Results for films with (110) faces: band gap, ionisation energy and electron affinity

The table lists 8 films with (110) faces together with their band gap, ionisation energy and electron affinity. All values were calculated with r2SCAN+D3(BJ) in VASP 6.6.1. These results rest on structures relaxed with PBEsol, which is another method than the one used here.

```
crystal	crystal structure	film	band gap (eV)	ionisation energy (eV)	electron affinity (eV)
MgS(110)	rock salt	11.0 Å	2.34	5.304	2.965
AlP(110)	zinc blende	7.7 Å	1.73	6.064	4.331
BAs(110)	–	12 Å, As at the surface	0.40	5.290	4.893
AlAs(110)	–	14 Å, As at the surface	1.15	5.645	4.492
CdO(110)	zinc blende	10.7 Å	0.66	5.943	5.280
BP(110)	zinc blende	16.0 Å	0.63	5.682	5.050
InN(110)	zinc blende	5.3 Å	0.80	5.315	4.515
CdCN2(110)	I-42d	13.8 Å	2.47	6.128	3.655
```

CdO(110) has the largest electron affinity in the table, 5.280 eV. At the other end, MgS(110) has the smallest electron affinity, 2.965 eV. For most crystals here, the band gap and the electron affinity change in opposite directions. A larger band gap usually comes with a smaller electron affinity. The tendency does not hold everywhere. Take CdO(110) and BAs(110). The band gap of CdO(110) is 0.66 eV and that of BAs(110) is 0.40 eV, so CdO(110) has the larger band gap. Even so, the electron affinity of CdO(110) is larger than that of BAs(110), 5.280 eV compared with 4.893 eV.